### Calculated density of states near the Fermi level and Fermi velocity of crystals of space group I-4m2

In this section I turn to 7 crystals of space group I-4m2. Their density of states near the Fermi level and Fermi velocity, as listed below, come from calculations with LDA that I carried out in Elk 10.4.9. I did not relax the structures with the method used for the properties but beforehand, with PBEsol. Unlike the other columns, the mean atomic mass requires no calculation of the kind described here, since it is fixed by the formula.

\begin{tabular}{lrrr}
\hline
crystal & DOS within 0.2 eV of the Fermi level (states/eV per atom) & mean Fermi velocity (×10⁵ m/s) & mean atomic mass (u) \\
\hline
SiPb & 0.466 & 11.9 & 117.64 \\
TaSi & 0.520 & 6.1 & 104.52 \\
TiAl2Ir & 0.467 & 4.3 & 73.51 \\
SiSn & 0.402 & 12.5 & 73.40 \\
TiAl2Ag & 0.765 & 3.8 & 52.43 \\
SiGe & 0.367 & 13.1 & 50.36 \\
TiNbAl2 & 0.683 & 3.2 & 48.68 \\
\hline
\end{tabular}

The highest density of states near the Fermi level in the table belongs to TiAl2Ag and the lowest to SiGe. A higher density of states near the Fermi level goes, in most cases, with a lower Fermi velocity. I note an exception in TaSi and TiAl2Ir. Although TaSi has a higher density of states near the Fermi level (0.520 states/eV per atom) than TiAl2Ir (0.467 states/eV per atom), its Fermi velocity of 6.1 ×10⁵ m/s is higher than the 4.3 ×10⁵ m/s found for TiAl2Ir.